## Table of change in volume per atom, distance to the site's neighbours and maximum gap near the Fermi level for silicon-doped crystals that contain arsenic

The table lists the change in volume per atom, distance to the site's neighbours and maximum gap near the Fermi level of 10 silicon-doped crystals that contain arsenic, calculated with r2SCAN in VASP.

| crystal | crystal structure | defect | change in volume (%) | mean distance to neighbours (Å) | max. gap near the Fermi level (eV) |
|---|---|---|---|---|---|
| Al3InSb2AsP | Pmm2 | Si-doped, cell of 32 atoms | 0.0 | 2.4773 | 0.918 |
| GaIn3As2P2 | R3m | Si-doped, cell of 32 atoms | −0.3 | 2.4765 | 0.629 |
| Al2GaAs3 | P3m1 | Si-doped, cell of 24 atoms | −0.1 | 2.4191 | 1.365 |
| AlGa3SbAs3 | Pmm2 | Si-doped, cell of 32 atoms | −0.2 | 2.4101 | 0.575 |
| GaB2As3 | P3m1 | Si-doped, cell of 24 atoms | 4.1 | 2.3668 | 0.265 |
| Al5As3P2 | R3m | Si-doped, cell of 30 atoms | −0.6 | 2.3647 | 1.609 |
| MgGeAs2 | I-42d | Si-doped, cell of 32 atoms | −0.7 | 2.3638 | 1.284 |
| Al3GaAs2P2 | Pm | Si-doped, cell of 32 atoms | −0.6 | 2.3423 | 1.397 |
| B6As | R-3m | Si-doped, cell of 28 atoms | 3.9 | 2.0366 | 2.211 |
| B12AsP | R3m | Si-doped, cell of 56 atoms | 2.0 | 2.0078 | 2.333 |

Looking at the distance to the site's neighbours column, the largest value belongs to Si-doped Al3InSb2AsP (2.4773 Å) and the smallest to Si-doped B12AsP (2.0078 Å). A larger distance to the site's neighbours mostly goes with a smaller maximum gap near the Fermi level in this table. Compare Si-doped Al3InSb2AsP with Si-doped GaB2As3. The distance to the site's neighbours of Si-doped Al3InSb2AsP is larger (2.4773 Å against 2.3668 Å), while its maximum gap near the Fermi level is larger (0.918 eV against 0.265 eV). Splitting the table, the 3 crystals that contain boron give a mean distance to the site's neighbours of 2.1371 Å and the remaining ones 2.4077 Å. With almost equal distance to the site's neighbours, 2.3668 Å for Si-doped GaB2As3 and 2.3647 Å for Si-doped Al5As3P2, the two crystals still differ clearly in maximum gap near the Fermi level, 0.265 eV against 1.609 eV.